Calculation setup: PET-OMat-S, code UPET 0.3.1. The table gives change in volume per atom and distance to the site's neighbours for 10 point defects in crystals that contain aluminium.

```json
[
  {"crystal": "NaZrAl4", "crystal structure": "Pm", "defect": "In-doped, cell of 24 atoms", "change in volume (%)": 1.90, "mean distance to neighbours (Å)": 3.11},
  {"crystal": "Al2Cu", "crystal structure": "CdI2 type", "defect": "5.56% Zn", "change in volume (%)": -0.39, "mean distance to neighbours (Å)": 2.76},
  {"crystal": "Al4Ni3Pt", "crystal structure": "R3", "defect": "25% Ga", "change in volume (%)": 0.59, "mean distance to neighbours (Å)": 2.71},
  {"crystal": "GaAlAs2", "crystal structure": "I-4m2", "defect": "Se-doped, cell of 32 atoms", "change in volume (%)": 0.57, "mean distance to neighbours (Å)": 2.59},
  {"crystal": "Al8P3N5", "crystal structure": "P3m1", "defect": "4.17% Pb", "change in volume (%)": 2.29, "mean distance to neighbours (Å)": 2.57},
  {"crystal": "AlIn2AsP2", "crystal structure": "P3m1", "defect": "Si-doped, cell of 24 atoms", "change in volume (%)": 0.76, "mean distance to neighbours (Å)": 2.51},
  {"crystal": "Al4GaSb5", "crystal structure": "Imm2", "defect": "Ge-doped, cell of 30 atoms", "change in volume (%)": -1.34, "mean distance to neighbours (Å)": 2.49},
  {"crystal": "Al8Sb3As3P2", "crystal structure": "P3m1", "defect": "11.1% Ge", "change in volume (%)": 0.01, "mean distance to neighbours (Å)": 2.47},
  {"crystal": "Al4SbAs2N", "crystal structure": "Pmm2", "defect": "Si-doped, cell of 32 atoms", "change in volume (%)": -0.18, "mean distance to neighbours (Å)": 2.38},
  {"crystal": "Al2GaInN4", "crystal structure": "I-4", "defect": "Zn-doped, cell of 32 atoms", "change in volume (%)": 1.26, "mean distance to neighbours (Å)": 2.04}
]
```

There is no discernible trend of change in volume per atom with distance to the site's neighbours among these entries. Mean distance to the site's neighbours: 2.33 Å for the 3 crystals that contain nitrogen, 2.66 Å for the remaining ones.